## Results for films with (10-10) faces that contain germanium: band gap, ionisation energy and electron affinity

The table lists 6 films with (10-10) faces that contain germanium together with their band gap, ionisation energy and electron affinity. All values were calculated with PBEsol in Quantum ESPRESSO 7.5.

```
crystal,crystal structure,film,band gap (eV),ionisation energy (eV),electron affinity (eV)
Ge(10-10),P6_3/mmc,"3.5 Å, H-capped",1.40,4.81,3.408
GeSn(10-10),wurtzite,"7.5 Å, H-capped",0.77,4.50,3.731
K2GeF6(10-10),P-3m1,19.5 Å,5.97,7.38,1.409
K2Ge2Pb2O7(10-10),P-3,15.0 Å,2.51,4.81,2.293
SiGe(10-10),wurtzite,"6.8 Å, H-capped",0.97,4.51,3.543
GeC(10-10),wurtzite,"5.6 Å, H-capped",2.91,4.58,1.666
```

The electron affinity and the band gap give exactly opposite orders. Sorting by one reverses the sequence obtained by sorting by the other. K2GeF6(10-10) has the largest band gap in the table, 5.97 eV. At the other end, GeSn(10-10) has the smallest band gap, 0.77 eV.